This table gives calculated values of band gap and effective electron mass for 8 crystals of space group P-3m1 that contain sulfur. The calculations were done with LDA in FLEUR MaX-R8.1. These calculations start from crystal structures that had been relaxed with another method, namely PBE+D3(BJ). Bear in mind that the mean atomic mass needs no calculation of this kind, since it comes straight from the formula.

```
crystal   mean atomic mass (u)  band gap (eV)  electron mass (mₑ)
TiSn4S10                    56          0.319                 0.9
ZrSnS4                      56          0.610                 0.5
ZrSn2S6                     58          0.737                 0.6
GaInS2                      62          0.770                 0.1
HfSn2S6                     68          0.834                 0.5
PtSn2S6                     69          0.461                 0.4
HfSnS4                      71          0.719                 0.4
PtSnS4                      74          0.434                 0.4
```

Of the crystals in the table, HfSn2S6 has the largest band gap, at 0.834 eV, and TiSn4S10 has the smallest, at 0.319 eV. For these crystals, the effective electron mass and the band gap do not appear to be related in any clear way.